## Minimum direct gap, ionisation energy and mean nearest-neighbour distance of films that contain oxygen from calculation

Listed below are 12 films that contain oxygen, each with its minimum direct gap, ionisation energy and mean nearest-neighbour distance as calculated with PW91 in SIESTA.

```json
[
  {"crystal": "Al2O3(100)", "crystal structure": "C2/m", "film": "17.4 Å", "minimum direct gap (eV)": 4.455, "ionisation energy (eV)": 7.01, "mean nearest-neighbour distance (Å)": 1.804},
  {"crystal": "YTaO4(010)", "crystal structure": "P2/c", "film": "10.8 Å", "minimum direct gap (eV)": 4.191, "ionisation energy (eV)": 7.39, "mean nearest-neighbour distance (Å)": 1.969},
  {"crystal": "GeO2(0001)", "crystal structure": "P3_121", "film": "13.4 Å", "minimum direct gap (eV)": 3.223, "ionisation energy (eV)": 8.24, "mean nearest-neighbour distance (Å)": 1.781},
  {"crystal": "TaInO4(010)", "crystal structure": "P2/c", "film": "17.4 Å", "minimum direct gap (eV)": 2.943, "ionisation energy (eV)": 7.00, "mean nearest-neighbour distance (Å)": 1.972},
  {"crystal": "Lu2Sc2SO5(001)", "crystal structure": "–", "film": "12 Å, S at the surface", "minimum direct gap (eV)": 1.594, "ionisation energy (eV)": 5.65, "mean nearest-neighbour distance (Å)": 2.175},
  {"crystal": "TiO2(001)", "crystal structure": "P4_2/mnm", "film": "7.4 Å", "minimum direct gap (eV)": 1.550, "ionisation energy (eV)": 5.52, "mean nearest-neighbour distance (Å)": 1.881},
  {"crystal": "SnO2(100)", "crystal structure": "rutile", "film": "7.2 Å", "minimum direct gap (eV)": 1.298, "ionisation energy (eV)": 7.74, "mean nearest-neighbour distance (Å)": 2.078},
  {"crystal": "ZnO(10-10)", "crystal structure": "wurtzite", "film": "8.5 Å", "minimum direct gap (eV)": 1.240, "ionisation energy (eV)": 5.96, "mean nearest-neighbour distance (Å)": 1.933},
  {"crystal": "ZrSiO4(110)", "crystal structure": "F-43m", "film": "11.7 Å", "minimum direct gap (eV)": 1.168, "ionisation energy (eV)": 5.41, "mean nearest-neighbour distance (Å)": 1.692},
  {"crystal": "MgZnO2(11-20)", "crystal structure": "R-3m", "film": "7.5 Å", "minimum direct gap (eV)": 0.879, "ionisation energy (eV)": 4.38, "mean nearest-neighbour distance (Å)": 2.065},
  {"crystal": "Lu2Sc2SeO5(001)", "crystal structure": "–", "film": "12 Å, Se at the surface", "minimum direct gap (eV)": 0.436, "ionisation energy (eV)": 4.80, "mean nearest-neighbour distance (Å)": 2.191},
  {"crystal": "Au2O3(010)", "crystal structure": "Fdd2", "film": "9.7 Å", "minimum direct gap (eV)": 0.201, "ionisation energy (eV)": 6.49, "mean nearest-neighbour distance (Å)": 2.012}
]
```

Of the crystals listed, GeO2(0001) has the highest ionisation energy, 8.24 eV, and MgZnO2(11-20) the lowest, 4.38 eV. Crystals with a higher ionisation energy mostly have a larger minimum direct gap as well. Against this tendency, SnO2(100) has a higher ionisation energy than TaInO4(010) (7.74 eV against 7.00 eV) but a smaller minimum direct gap (1.298 eV against 2.943 eV).